# Calculated lattice parameter a and density of states near the Fermi level for crystals of space group P-62m that contain germanium

We look at 7 crystals of space group P-62m that contain germanium. Their lattice parameter a and density of states near the Fermi level were calculated with LDA. The code was VASP 6.6.1.

| crystal | a (Å) | DOS within 0.2 eV of the Fermi level (states/eV per atom) |
|---|---|---|
| PdWGe | 6.2251 | 0.663 |
| Hf3Cu4Ge2 | 6.2393 | 0.315 |
| Ti3Ir3Si2Ge | 6.2446 | 0.699 |
| ScFeGe | 6.5707 | 0.704 |
| Pt6SiGe2 | 6.5867 | 0.208 |
| ScZnGe | 6.6578 | 0.790 |
| ScRuGe | 6.8569 | 0.305 |

ScRuGe has the largest lattice parameter a, at 6.8569 Å. PdWGe has the smallest, at 6.2251 Å. Sorting by lattice parameter a gives no clear order in density of states near the Fermi level. The two look unrelated in this set. The mean lattice parameter a is 6.6951 Å for the 3 crystals that contain scandium, and 6.3239 Å for the others. The lattice parameter a of Hf3Cu4Ge2 is 6.2393 Å. For Ti3Ir3Si2Ge, it is 6.2446 Å, nearly the same. But the density of states near the Fermi level values are 0.315 states/eV per atom and 0.699 states/eV per atom.